Below are 6 crystals of space group Pmma with their maximum zone-centre phonon frequency without LO shift and Young's modulus. Each value was calculated in LAMMPS with EAM.

```
crystal	max. phonon at Γ, no LO shift (cm⁻¹)	Young's modulus (GPa)
FeNi2Au	253	99.32
CoPt	258	144.56
WMo3	279	342.29
FeNi2Pt	290	146.85
FeCoNi2	311	169.68
Fe3Co	320	195.89
```

The table shows a trend. Where the maximum zone-centre phonon frequency without LO shift is higher, the Young's modulus is mostly higher. One exception is FeCoNi2. It has a higher maximum zone-centre phonon frequency without LO shift than WMo3 (311 cm⁻¹ against 279 cm⁻¹), but its Young's modulus is lower (169.68 GPa against 342.29 GPa). Fe3Co has the highest maximum zone-centre phonon frequency without LO shift in the table, 320 cm⁻¹. FeNi2Au has the lowest maximum zone-centre phonon frequency without LO shift, 253 cm⁻¹.